**Crystals of two elements: Poisson's ratio and Young's modulus**

The table lists Poisson's ratio and Young's modulus for 17 crystals of two elements. All values are calculated with PBE in VASP.

```
crystal     structure  Poisson's ratio  Young's modulus (GPa)
AgCl        rock salt           0.4239                     19
TiSi        rock salt           0.4085                     63
Ta2Cu          P4/mmm           0.3656                    131
CoAg3      Cu3Au type           0.3548                     85
RuGe        CsCl type           0.3542                    186
HfW              Cmmm           0.3505                    163
CoAu           P4/mmm           0.3499                    142
NbMo             Imma           0.3323                    217
NiBi2            C2/m           0.3162                     51
WSe3           P6/mmm           0.2806                     75
FeIr3      Cu3Au type           0.2614                    405
SnSe2           I-42d           0.2477                     15
Mg2Sn    antifluorite           0.2398                     64
TbO         rock salt           0.2281                    207
Si5Ge            P3m1           0.2092                    147
SiGe            P-3m1           0.2065                    130
BaZn        CsCl type           0.1949                     38
```

In this table, Poisson's ratio does not follow Young's modulus in any clear way. The Young's modulus of TiSi (63 GPa) is close to that of Mg2Sn (64 GPa), while their Poisson's ratio differs clearly, 0.4085 against 0.2398.